# Calculated Young's modulus, mean nearest-neighbour distance and density of crystals of three elements

This table collects the Young's modulus, mean nearest-neighbour distance and density of 16 crystals of three elements. The values come from PBEsol+D3(BJ) calculations carried out in SIESTA.

```json
[
  {"crystal": "Ca4Te3Se", "structure": "Pm-3m", "Young's modulus (GPa)": 76, "mean nearest-neighbour distance (Å)": 3.06, "density (g/cm³)": 4.51},
  {"crystal": "Na5Li3Te4", "structure": "P-43m", "Young's modulus (GPa)": 31, "mean nearest-neighbour distance (Å)": 2.95, "density (g/cm³)": 3.31},
  {"crystal": "Cs4SeS4", "structure": "P-43m", "Young's modulus (GPa)": 22, "mean nearest-neighbour distance (Å)": 2.88, "density (g/cm³)": 3.91},
  {"crystal": "Na2BrCl", "structure": "P4/mmm", "Young's modulus (GPa)": 42, "mean nearest-neighbour distance (Å)": 2.84, "density (g/cm³)": 2.93},
  {"crystal": "Na4BrCl3", "structure": "Pm-3m", "Young's modulus (GPa)": 42, "mean nearest-neighbour distance (Å)": 2.80, "density (g/cm³)": 2.64},
  {"crystal": "In3As2P", "structure": "Imm2", "Young's modulus (GPa)": 74, "mean nearest-neighbour distance (Å)": 2.57, "density (g/cm³)": 5.40},
  {"crystal": "Zn4Te3Se", "structure": "P-43m", "Young's modulus (GPa)": 59, "mean nearest-neighbour distance (Å)": 2.53, "density (g/cm³)": 5.67},
  {"crystal": "Al2SbAs", "structure": "R3m", "Young's modulus (GPa)": 85, "mean nearest-neighbour distance (Å)": 2.51, "density (g/cm³)": 4.06},
  {"crystal": "Sr3MgO4", "structure": "Pm-3m", "Young's modulus (GPa)": 176, "mean nearest-neighbour distance (Å)": 2.48, "density (g/cm³)": 4.80},
  {"crystal": "GaIn3P4", "structure": "P-43m", "Young's modulus (GPa)": 92, "mean nearest-neighbour distance (Å)": 2.44, "density (g/cm³)": 4.70},
  {"crystal": "Al3As2P", "structure": "Imm2", "Young's modulus (GPa)": 105, "mean nearest-neighbour distance (Å)": 2.39, "density (g/cm³)": 3.32},
  {"crystal": "SrMgO2", "structure": "P4/mmm", "Young's modulus (GPa)": 197, "mean nearest-neighbour distance (Å)": 2.38, "density (g/cm³)": 4.39},
  {"crystal": "Zn2PBr", "structure": "P3m1", "Young's modulus (GPa)": 43, "mean nearest-neighbour distance (Å)": 2.35, "density (g/cm³)": 4.47},
  {"crystal": "LiCuS", "structure": "half-Heusler", "Young's modulus (GPa)": 120, "mean nearest-neighbour distance (Å)": 2.35, "density (g/cm³)": 4.29},
  {"crystal": "SrMg3O4", "structure": "Pm-3m", "Young's modulus (GPa)": 224, "mean nearest-neighbour distance (Å)": 2.27, "density (g/cm³)": 3.98},
  {"crystal": "AlInO3", "structure": "R3c", "Young's modulus (GPa)": 266, "mean nearest-neighbour distance (Å)": 1.93, "density (g/cm³)": 6.26}
]
```

The highest Young's modulus in the table belongs to AlInO3 (266 GPa), the lowest to Cs4SeS4 (22 GPa). Where the Young's modulus is higher, the mean nearest-neighbour distance is mostly smaller. The trend does not hold for Sr3MgO4 against Zn2PBr. Although Sr3MgO4 has a higher Young's modulus, 176 GPa compared with 43 GPa, its mean nearest-neighbour distance of 2.48 Å is larger than the 2.35 Å of Zn2PBr. Likewise, the Young's modulus of Ca4Te3Se is higher than that of Na4BrCl3 (76 GPa against 42 GPa), but its mean nearest-neighbour distance, at 3.06 Å, is larger than that of Na4BrCl3 (2.80 Å). Averaged over the 4 crystals that contain oxygen, the Young's modulus is 216 GPa. The remaining crystals average 66 GPa.